**Electron affinity and minimum direct gap for a set of films with (110) faces: calculated values**

Calculations with HSE06@PBE in GPAW were carried out for 9 films with (110) faces. The table gives the resulting electron affinity and minimum direct gap. The atomic positions and cell parameters were fixed at the result of a preceding relaxation with PBEsol.

```
crystal           crystal structure                     film  electron affinity (eV)  minimum direct gap (eV)
SnSeS(110)                     Imma                   13.3 Å                     5.1                     1.21
AlGaInAs3(110)               C222_1                   16.5 Å                     4.2                     0.78
GaP(110)                zinc blende                   13.5 Å                     4.1                     2.42
SiGe(110)               zinc blende         17.6 Å, H-capped                     3.3                     1.41
AlN(110)                zinc blende                    4.6 Å                     3.3                     3.40
GaAlN2(110)                  P4/mmm                   16.6 Å                     3.1                     2.64
ZnSe(110)               zinc blende                    4.0 Å                     3.1                     3.41
BaTe(110)                         –  10 Å, Ba at the surface                     2.2                     2.48
Na3Li3I2Cl4(110)               P2/m                    6.9 Å                     1.8                     5.06
```

Across the table, the minimum direct gap tends to decrease as the electron affinity increases, though not in every case. One departure from the trend concerns AlN(110) and BaTe(110). With an electron affinity of 3.3 eV, AlN(110) lies above BaTe(110) at 2.2 eV, but its minimum direct gap, 3.40 eV, is larger than that of BaTe(110), 2.48 eV.